## Computed band gaps in crystals of space group Pc

Here we consider 6 crystals of space group Pc and report their band gaps, which were calculated at the r2SCAN level with VASP 6.6.1. All calculations start from crystal structures that were first relaxed with LDA. The mean atomic mass listed in the table follows from the formula alone and was not computed.

```
crystal    band gap (eV)  mean atomic mass (u)
Mg2SiGeN4           4.25                  25.7
HfTiO4              3.37                  48.4
HfGeO4              4.61                  52.5
GeSeS               1.74                  61.2
Os2P2NCl            0.29                  82.0
In4As3P             0.54                  89.4
```

In terms of band gap, the table spans from Os2P2NCl, at 0.29 eV, up to HfGeO4, at 4.61 eV. A higher mean atomic mass generally goes along with a smaller band gap in this set. An example of an exception is provided by HfGeO4 and Mg2SiGeN4. The mean atomic mass is higher for HfGeO4 (52.5 u) than for Mg2SiGeN4 (25.7 u), but the band gap is larger for HfGeO4, at 4.61 eV against 4.25 eV. If we separate the 3 crystals that contain germanium from the rest, their mean band gap is 3.53 eV, against 1.40 eV for the others.